Listed below are the ionisation energy, electron affinity and minimum direct gap of 12 films that contain silicon, each computed at the PBE level with VASP. All crystal structures had been relaxed with PBEsol before these calculations.

| crystal | crystal structure | film | ionisation energy (eV) | electron affinity (eV) | minimum direct gap (eV) |
|---|---|---|---|---|---|
| Si4GeC(010) | Imm2 | 3.6 Å | 4.36 | 4.17 | 0.194 |
| SnGeSiC(11-20) | R3m | 7.5 Å | 4.48 | 4.34 | 0.254 |
| Si2Ge2Br(010) | – | 13 Å, H-capped, Br at the surface | 5.17 | 4.86 | 0.489 |
| Si2Ge3Sn(010) | Imm2 | 12.1 Å, H-capped | 4.18 | 3.57 | 0.610 |
| SiGe(110) | zinc blende | 15.7 Å, H-capped | 4.42 | 3.56 | 0.857 |
| SiGe3Sn2(11-20) | P3m1 | 8.4 Å, H-capped | 4.51 | 3.58 | 1.166 |
| Si15Sb2N18(0001) | – | 7 Å, Sb at the surface | 5.21 | 3.70 | 1.544 |
| SiC(110) | zinc blende | 20.0 Å, H-capped | 5.07 | 3.53 | 1.586 |
| Si2N2O(010) | Cmc2_1 | 5.5 Å | 6.36 | 3.71 | 2.805 |
| Y2HfSiO7(010) | Cm | 13.8 Å | 5.59 | 1.68 | 4.028 |
| ZrSiO4(001) | I4_1/a | 5.2 Å | 7.37 | 3.15 | 4.244 |
| SiO2(100) | rutile | 6.3 Å | 8.73 | 4.04 | 4.728 |

On the whole, the ionisation energy and the minimum direct gap rose together: crystals whose ionisation energy was higher mostly also had a larger minimum direct gap. An exception was SnGeSiC(11-20), whose ionisation energy of 4.48 eV exceeded the 4.18 eV of Si2Ge3Sn(010), while its minimum direct gap of 0.254 eV was smaller than the 0.610 eV of Si2Ge3Sn(010). Averaged over the 4 crystals that contain oxygen, the minimum direct gap was 3.951 eV, whereas the average over the rest was 0.838 eV. Of the crystals in the table, SiO2(100) had the largest minimum direct gap (4.728 eV) and Si4GeC(010) the smallest minimum direct gap (0.194 eV).